For 12 crystals of three elements, the table gives formation energy and density of states near the Fermi level. Everything in it was computed with PBEsol in Quantum ESPRESSO 7.5. Mean atomic mass is just worked out from the formula, so it isn't a computed result like the other columns.

| crystal | structure | formation energy (eV/atom) | mean atomic mass (u) | DOS within 0.2 eV of the Fermi level (states/eV per atom) |
|---|---|---|---|---|
| W3Mo2N5 | Amm2 | −0.406 | 81.35 | 0.51 |
| MgAg2Au | Heusler | −0.237 | 109.25 | 0.29 |
| HfVB2 | P4/mmm | −0.296 | 62.76 | 0.38 |
| Mn3Ni2Pt3 | P4mm | −0.038 | 108.43 | 1.06 |
| Nb2InC | P6_3/mmc | −0.522 | 78.16 | 0.44 |
| Ta6CuAu | Pm-3 | 0.023 | 168.28 | 1.39 |
| SiGe3Pb2 | P3m1 | 0.257 | 110.06 | 0.13 |
| AgAuO2 | R-3m | 0.094 | 84.21 | 0.45 |
| MgCu4O5 | I-4m2 | −0.869 | 35.85 | 0.96 |
| VGaNi2 | Heusler | −0.310 | 59.51 | 0.90 |
| NiIrSi2 | Pmn2_1 | −0.677 | 76.77 | 0.17 |
| Ga2GeTe4 | I-4m2 | −0.072 | 103.21 | 0.53 |

At the top end for formation energy is SiGe3Pb2 with 0.257 eV/atom. At the bottom is MgCu4O5 with −0.869 eV/atom. There is a general tendency for the formation energy to be higher where the mean atomic mass is higher, with some exceptions. MgAg2Au and AgAuO2 go against it. The mean atomic mass of MgAg2Au is higher than that of AgAuO2 (109.25 u and 84.21 u), but the formation energy of MgAg2Au is lower: −0.237 eV/atom compared with 0.094 eV/atom. W3Mo2N5 and HfVB2 are another exception: W3Mo2N5 has the higher mean atomic mass (81.35 u against 62.76 u), but its formation energy is lower (−0.406 eV/atom against −0.296 eV/atom).